Mean nearest-neighbour distance and surface energy of films with (11-20) faces that contain phosphorus

The table lists the mean nearest-neighbour distance and surface energy of 13 films with (11-20) faces that contain phosphorus, calculated with MACE-MPA-0 in MACE.

| crystal | crystal structure | film | mean nearest-neighbour distance (Å) | surface energy (J/m²) |
|---|---|---|---|---|
| B5Sb2AsP2(11-20) | R3m | 3.4 Å | 1.916 | 0.609 |
| AlGa4P2N3(11-20) | R3m | 3.4 Å | 1.982 | 0.515 |
| Al2PN(11-20) | R3m | 8.7 Å | 1.989 | 0.616 |
| Ga2PN(11-20) | P3m1 | 5.3 Å | 2.020 | 0.537 |
| In5P3N2(11-20) | R3m | 3.9 Å | 2.261 | 0.406 |
| YZnPO(11-20) | R-3m | 5.8 Å | 2.284 | 0.948 |
| Al4SbAs2P(11-20) | R3m | 4.1 Å | 2.416 | 0.552 |
| Ga2In3As2P3(11-20) | R3m | 8.2 Å | 2.486 | 0.503 |
| AlIn2As2P(11-20) | P3m1 | 6.3 Å | 2.503 | 0.533 |
| GaIn2As2P(11-20) | P3m1 | 6.2 Å | 2.508 | 0.515 |
| InSb2P3(11-20) | P-6m2 | 7.0 Å | 2.514 | 0.049 |
| CdSnP2(11-20) | R3m | 8.5 Å | 2.538 | 0.397 |
| Cs4CdAsP(11-20) | R3m | 6.2 Å | 3.093 | 0.097 |

The largest mean nearest-neighbour distance in the table belongs to Cs4CdAsP(11-20), at 3.093 Å, and the smallest to B5Sb2AsP2(11-20), at 1.916 Å. Across the table, the mean nearest-neighbour distance tends to be smaller in crystals whose surface energy is higher. Compare YZnPO(11-20) and AlGa4P2N3(11-20): the surface energy is 0.948 J/m² for YZnPO(11-20) and 0.515 J/m² for AlGa4P2N3(11-20), while the mean nearest-neighbour distance is 2.284 Å and 1.982 Å. So the crystal with the higher surface energy here has the larger mean nearest-neighbour distance. Another case runs against the trend: AlIn2As2P(11-20) has a higher surface energy than In5P3N2(11-20) (0.533 J/m² and 0.406 J/m²), but the mean nearest-neighbour distance of AlIn2As2P(11-20) is larger, with 2.503 Å against 2.261 Å. Ga2PN(11-20) and AlIn2As2P(11-20) show that a similar surface energy need not mean a similar mean nearest-neighbour distance. The surface energies are 0.537 J/m² and 0.533 J/m², the mean nearest-neighbour distances 2.020 Å and 2.503 Å.